# Calculated maximum atomic spin moment and band gap on the k-point mesh of crystals of space group Pbam that contain oxygen

We calculated the maximum atomic spin moment and band gap on the k-point mesh of 6 crystals of space group Pbam that contain oxygen. The method was PBE+U, and the program was VASP. The results are in the table. A gap below 0.1 eV counts as zero.

```
crystal,max. spin moment of an atom (μB),gap on the k-point mesh (eV)
Al2Fe2Co2O9,4.20,1.39
Sr2Cr2O5,2.90,1.19
Y2Ga2Ni2O9,1.56,0.16
Ga2Co2Bi2O9,0.00,1.47
V2NiPtO6,1.78,0.00
Mn2Al4O9,3.91,0.36
```

The maximum atomic spin moment ranged from 0.00 μB for Ga2Co2Bi2O9 to 4.20 μB for Al2Fe2Co2O9. Maximum atomic spin moment and band gap on the k-point mesh showed no clear relation in this table.